Change in volume per atom and distance to the site's neighbours of point defects in crystals that contain germanium

We calculated change in volume per atom and distance to the site's neighbours for 10 point defects in crystals that contain germanium with PET-MAD-S 1.6, using UPET, and put the results in the table below.

| crystal | crystal structure | defect | change in volume (%) | mean distance to neighbours (Å) |
|---|---|---|---|---|
| Si7Ge | Pmm2 | As-doped, cell of 32 atoms | -0.16 | 2.430 |
| SrPd2Ge2 | I4/mmm | 25% As | -0.09 | 2.580 |
| Ge3Sn | P-6m2 | 12.5% Bi | 1.21 | 2.781 |
| SiGe | wurtzite | 25% Ga | 1.81 | 2.458 |
| SiGe2Sn | R3m | 14.3% B | -3.14 | 2.180 |
| ThRu2Ge2 | I4/mmm | Sn-doped, cell of 25 atoms | 1.83 | 2.612 |
| Si3Ge5 | P3m1 | 20% Al | 0.93 | 2.489 |
| Si2Ge | P-3m1 | C-doped, cell of 24 atoms | -5.51 | 2.039 |
| GePb4C3 | P-4m2 | 16.7% B | 0.55 | 2.349 |
| BaGaGeH | Cm | 25% La, +4.5% biaxial strain in the (11-20) plane | -1.39 | 2.380 |

The largest change in volume per atom in the table belongs to Sn-doped ThRu2Ge2, at 1.83 %, and the smallest to C-doped Si2Ge, at -5.51 %. In most cases, a crystal with a larger change in volume per atom also has a larger distance to the site's neighbours. SiGe with 25% Ga and SrPd2Ge2 with 25% As don't follow the trend. The change in volume per atom of SiGe with 25% Ga is 1.81 %, that of SrPd2Ge2 with 25% As -0.09 %, yet SiGe with 25% Ga has the smaller distance to the site's neighbours: 2.458 Å against 2.580 Å.